### Calculated band gap and volume per atom of crystals of space group I-4 that contain selenium

For 14 crystals of space group I-4 that contain selenium, the band gap and volume per atom were calculated with r2SCAN, using VASP. The results are given in the table below. The mean atomic mass in the table is not a result of the calculations. It follows directly from the formula.

| crystal | band gap (eV) | mean atomic mass (u) | volume per atom (Å³) |
|---|---|---|---|
| LiSiBSe4 | 3.0 | 51.67 | 21.8 |
| ZnAlGaSe4 | 2.5 | 68.28 | 24.2 |
| GaCuSiSe4 | 1.9 | 68.18 | 23.3 |
| AlPSe4 | 1.7 | 62.31 | 26.7 |
| LiCdAgSiSe4 | 1.5 | 71.40 | 24.7 |
| LiGa2CuSe4 | 1.4 | 65.73 | 22.4 |
| GaInHgSe4 | 1.2 | 100.15 | 27.5 |
| MgCuAgSiSe4 | 1.1 | 67.46 | 23.4 |
| InCuGeSe4 | 1.0 | 80.98 | 25.7 |
| TiHg2Se4 | 0.8 | 109.28 | 28.1 |
| CuAg2PSe4 | 0.6 | 78.27 | 23.3 |
| Cu2HgSnSe4 | 0.0 | 95.28 | 24.7 |
| VBeAg2Se4 | 0.0 | 73.95 | 22.8 |
| CuAgHgGeSe4 | 0.0 | 95.06 | 24.8 |

Taking the 3 crystals that contain lithium as one group, their mean band gap is 2.0 eV. The remaining crystals have a mean of 1.0 eV. In most cases, a larger band gap goes together with a lower mean atomic mass. Comparing GaInHgSe4 with VBeAg2Se4 shows an exception. The band gap of GaInHgSe4 is larger (1.2 eV against 0.0 eV), while its mean atomic mass is higher (100.15 u against 73.95 u).

It should be kept in mind that some of these crystals exist only on paper. Calculations like these cannot show whether they can be made.